# Birefringence, minimum direct gap and refractive index of crystals of three elements

Values for birefringence, minimum direct gap and refractive index of 15 crystals of three elements come from r2SCAN+D3(BJ)-ATM calculations run in the unnamed code.

| crystal | structure | birefringence, extraordinary less ordinary index | minimum direct gap (eV) | long-wavelength refractive index |
|---|---|---|---|---|
| CaCO3 | R-3c | -0.172 | 5.9 | 1.62 |
| MgCO3 | R-3c | -0.177 | 6.4 | 1.63 |
| CdH2O2 | P-3m1 | -0.154 | 2.7 | 1.80 |
| ZnGa2O4 | spinel | 0.000 | 3.5 | 1.96 |
| MgTiO3 | P4mm | -0.051 | 3.7 | 1.96 |
| CdGeO3 | R-3 | 0.007 | 2.5 | 2.04 |
| Sr2TiO4 | I4/mmm | -0.052 | 2.6 | 2.13 |
| LiTaO3 | R3c | 0.011 | 4.4 | 2.15 |
| KTaO3 | cubic perovskite | 0.000 | 3.3 | 2.21 |
| Zn3BeS4 | P-43m | 0.000 | 3.5 | 2.31 |
| BaTiO3 | R3m | -0.098 | 3.2 | 2.31 |
| Mg3ZnTe4 | P-43m | 0.000 | 2.5 | 2.36 |
| SrTiO3 | I4/mcm | 0.003 | 2.3 | 2.37 |
| SrCa2As2 | P-3m1 | 0.081 | 2.3 | 2.54 |
| VCu3S4 | P-43m | 0.000 | 1.5 | 2.64 |

MgCO3 has the largest minimum direct gap (6.4 eV), VCu3S4 the smallest (1.5 eV). Crystals with a higher refractive index mostly have a smaller minimum direct gap. LiTaO3 breaks the pattern relative to CdH2O2, with a higher refractive index (2.15 vs 1.80) but a larger minimum direct gap (4.4 eV vs 2.7 eV). Another exception is Zn3BeS4 against CdGeO3. The refractive index of Zn3BeS4 is higher, 2.31 against 2.04, but its minimum direct gap of 3.5 eV is larger than the 2.5 eV of CdGeO3. The 11 crystals that contain oxygen have a mean minimum direct gap of 3.7 eV, the others 2.5 eV.